The table lists the band gaps of 14 crystals that contain antimony, calculated with rSCAN in GPAW. A relaxation with r2SCAN provides the crystal structures used here. The formula alone fixes the mean atomic mass, so it is not a calculated result.

```
crystal	structure	mean atomic mass (u)	band gap (eV)
SnSb	CsCl type	120.2	0.000
Al2GaInSb4	P-42m	90.7	0.603
AlInSbP	P3m1	73.6	0.400
GaBSbAs	Pmm2	69.3	0.000
Al2Ga2SbAs3	Pmm2	67.5	0.769
Ta3SbN4O4	Cm	65.4	2.707
AlGa3SbAsP2	Cm	61.8	0.777
Li2AgSb	F-43m	60.9	0.627
Al2InSbP2	Imm2	58.7	0.563
Cs2NbSbO6	Fm-3m	57.6	1.810
NaMgSb	P4/nmm	56.4	1.456
TaSbO5	Pmc2_1	54.7	2.056
TaSbO5	Cmcm	54.7	1.836
Al3SbAsP	P3m1	51.4	0.804
```

In most pairs of crystals, the one with the larger band gap has the lower mean atomic mass. Compare Ta3SbN4O4 with Al3SbAsP: Ta3SbN4O4 has the larger band gap (2.707 eV versus 0.804 eV) but the higher mean atomic mass (65.4 u versus 51.4 u). We split the table: the 4 crystals that contain oxygen average 2.102 eV in band gap, the others 0.600 eV.